Crystals with the zinc-blende structure and their density and lattice parameter a

The density and lattice parameter a of 9 crystals with the zinc-blende structure follow. They were calculated with VASP, using optB88-vdW. The mass column needs no calculation. The formula fixes it.

```
crystal  density (g/cm³)  a (Å)  mean atomic mass (u)
BAs                 5.07  4.825                    43
GaP                 4.02  5.498                    50
GaF                 3.31  5.623                    44
BeTe                4.98  5.671                    68
GaAs                5.08  5.742                    72
HgS                 7.19  5.991                   116
GaSb                5.33  6.203                    96
HgSe                7.58  6.256                   140
HgTe                7.46  6.637                   164
```

As a rule, the mean atomic mass is higher where the lattice parameter a is larger. The rule is not strict. Not every pair fits. For GaF the lattice parameter a is 5.623 Å and the mean atomic mass is 44 u. For GaP they are 5.498 Å and 50 u. The mean atomic mass of GaF is lower, although its lattice parameter a is larger. The largest lattice parameter a belongs to HgTe, at 6.637 Å. The smallest lattice parameter a belongs to BAs, at 4.825 Å.